We look at 11 crystals of space group P4/mmm in this table. The columns hold the basal-plane product of resistivity and mean free path and c-axis Drude plasma energy. Every value was calculated with the unnamed plane-wave code using PBEsol.

| crystal | basal-plane product of resistivity and mean free path (×10⁻¹⁶ Ω m²) | c-axis Drude plasma energy (eV) |
|---|---|---|
| IrRu | 3.87 | 9.944 |
| TaNbN2 | 4.63 | 9.865 |
| TiCu | 4.69 | 5.694 |
| NbAu3 | 7.24 | 4.729 |
| CuSn3 | 7.39 | 8.631 |
| CoNiSi2 | 8.27 | 5.109 |
| TiTaIr2 | 8.62 | 4.150 |
| ScHfN2 | 10.15 | 6.785 |
| Al3NiCu2 | 11.57 | 6.463 |
| Ti2TaRu3 | 12.73 | 3.727 |
| AlGaIr2 | 18.14 | 4.388 |

Which crystal has the largest basal-plane product of resistivity and mean free path? It is AlGaIr2, at 18.14 ×10⁻¹⁶ Ω m². The smallest belongs to IrRu, at 3.87 ×10⁻¹⁶ Ω m². A rough rule holds in this set. A higher c-axis Drude plasma energy tends to come with a smaller basal-plane product of resistivity and mean free path. Treat it as a tendency only. Not every pair follows the trend. For ScHfN2 the c-axis Drude plasma energy is 6.785 eV and the basal-plane product of resistivity and mean free path is 10.15 ×10⁻¹⁶ Ω m². For NbAu3 they are 4.729 eV and 7.24 ×10⁻¹⁶ Ω m². So ScHfN2 has the higher c-axis Drude plasma energy, but its basal-plane product of resistivity and mean free path is larger.